### Crystals of four elements compared by degree of spin polarisation near the Fermi level, net spin moment per atom and density of states near the Fermi level

The table below lists the degree of spin polarisation near the Fermi level, net spin moment per atom and density of states near the Fermi level of 15 crystals of four elements, all calculated with BLYP in Quantum ESPRESSO. Before these calculations, the structures had been relaxed with PBEsol, which is another method.

| crystal | structure | degree of spin polarisation (%) | net moment per atom (μB) | DOS within 0.2 eV of the Fermi level (states/eV per atom) |
|---|---|---|---|---|
| MnFe3NiPt | Pm | 13.52 | 1.6 | 1.222 |
| Fe3NiCuPt | Pm | 57.36 | 1.5 | 0.855 |
| FeCoCuPd | Pmmm | 63.50 | 1.2 | 0.809 |
| MnCrSeS | P3m1 | 14.68 | 1.0 | 1.799 |
| MnWSeS | P3m1 | 0.31 | 0.8 | 0.749 |
| MnBiSeS | P3m1 | 26.42 | 0.7 | 0.753 |
| Mg2Fe3Co3C2 | P4mm | 70.06 | 0.5 | 0.675 |
| MnMoSeS | P3m1 | 9.51 | 0.4 | 0.761 |
| Cs2HfTiBr6 | P-3m1 | 16.73 | 0.2 | 0.300 |
| CoNiBi2O6 | P4mm | 36.72 | 0.1 | 0.395 |
| CoNiSb2O6 | P4mm | 16.76 | 0.1 | 0.420 |
| Cs2HfVBr6 | P-3m1 | 94.37 | 0.1 | 0.359 |
| YTiAl2O6 | P4/mmm | 99.92 | 0.1 | 0.189 |
| Ba2TaRuO6 | Fm-3m | 85.22 | 0.1 | 0.352 |
| Al3CoNiRh | P4mm | 11.07 | 0.1 | 0.453 |

The series MnCrSeS 1.0 μB, MnMoSeS 0.4 μB, MnWSeS 0.8 μB swaps one element for the next one down its group, and the net spin moment per atom goes up at some steps and down at others. As a rule, a larger net spin moment per atom goes along with a higher density of states near the Fermi level in this table, though it doesn't hold for every pair.

Cs2HfTiBr6 and CoNiSb2O6 go against it. The net spin moment per atom of Cs2HfTiBr6 is larger than that of CoNiSb2O6 (0.2 μB and 0.1 μB), but the density of states near the Fermi level of Cs2HfTiBr6 is lower: 0.300 states/eV per atom compared with 0.420 states/eV per atom. Taking the 4 crystals that contain iron as one group, their mean net spin moment per atom is 1.2 μB, while the other crystals average 0.3 μB.